The table lists the minimum direct gap, ionisation energy and electron affinity of 6 films with (001) faces, calculated with rSCAN in GPAW. The geometries had been relaxed with a different method, PBEsol, prior to these calculations.

```
crystal,crystal structure,film,minimum direct gap (eV),ionisation energy (eV),electron affinity (eV)
Ge(001),diamond,"10.0 Å, H-capped",1.462,4.9,3.48
Si(001),diamond,"21.7 Å, H-capped",0.993,5.0,4.00
ZnO(001),rock salt,10.7 Å,2.870,5.3,3.97
LiAlO2(001),P4_12_12,9.4 Å,4.487,6.7,2.20
CsSrBr3(001),Pnma,8.1 Å,4.786,6.7,1.92
Al2O3(001),C2/m,10.9 Å,3.449,7.0,3.53
```

Al2O3(001) had the highest ionisation energy in the table (7.0 eV), and Ge(001) had the lowest ionisation energy (4.9 eV). As a tendency, the minimum direct gap was larger for crystals with a higher ionisation energy.

Al2O3(001) was an exception when compared with CsSrBr3(001). Its ionisation energy was higher, 7.0 eV against 6.7 eV, and yet its minimum direct gap was smaller, 3.449 eV against 4.786 eV. Averaged over the 3 crystals that contain oxygen, the ionisation energy was 6.3 eV. For the remaining crystals the mean was 5.5 eV.